# Band gap and ionisation energy of films with (110) faces that contain nitrogen

This table gives calculated values of band gap and ionisation energy for 8 films with (110) faces that contain nitrogen. The calculations were done with PBEsol in VASP 6.6.1. Before these calculations, the crystal structures were relaxed with a different method, PBE.

```
crystal,crystal structure,film,band gap (eV),ionisation energy (eV)
YSc2GaN4(110),–,"10 Å, Ga at the surface",0.24,4.80
YSc2InN4(110),–,"10 Å, In at the surface",0.37,4.29
YSc2AlN4(110),–,"10 Å, Al at the surface",0.38,4.69
InN(110),zinc blende,10.7 Å,0.39,5.26
ScN(110),rock salt,9.6 Å,0.42,3.45
Sc2InN3(110),I4/mmm,9.2 Å,1.06,4.14
ScAlN2(110),P4/mmm,8.7 Å,1.30,3.73
AlN(110),zinc blende,7.8 Å,2.23,5.53
```

The band gap ranges from 0.24 eV for YSc2GaN4(110) up to 2.23 eV for AlN(110). There is no clear link between the band gap and the ionisation energy among these crystals. The mean band gap is 1.30 eV for the 3 crystals that contain aluminium, and 0.50 eV for those that do not.